Point defects in crystals that contain lithium: calculated maximum atomic spin moment and gap between filled and empty levels

For 6 point defects in crystals that contain lithium, the maximum atomic spin moment and gap between filled and empty levels were calculated with RPBE using SIESTA, and the results are collected in the table. All structures used here had first been relaxed with PBEsol.

| crystal | crystal structure | defect | max. spin moment of an atom (μB) | gap between filled and empty levels (eV) |
|---|---|---|---|---|
| Li2TaNbO6 | R3 | Zr-doped, cell of 40 atoms | 0.1 | 0.000 |
| Na2LiN3O6 | Imm2 | Na vacancy, cell of 23 atoms | 0.3 | 0.229 |
| NaLiNb2O6 | R3 | Cl-doped, cell of 40 atoms | 0.4 | 0.506 |
| Li5TiP3 | C2/c | V-doped, cell of 36 atoms | 0.6 | 0.045 |
| Li2AlGaO4 | C222_1 | 12.5% Ti | 0.7 | 0.000 |
| KLi4NbO5 | P-1 | W-doped, cell of 44 atoms | 0.7 | 0.161 |

Comparing the gap between filled and empty levels with the maximum atomic spin moment gave no clear pattern for the crystals in the table.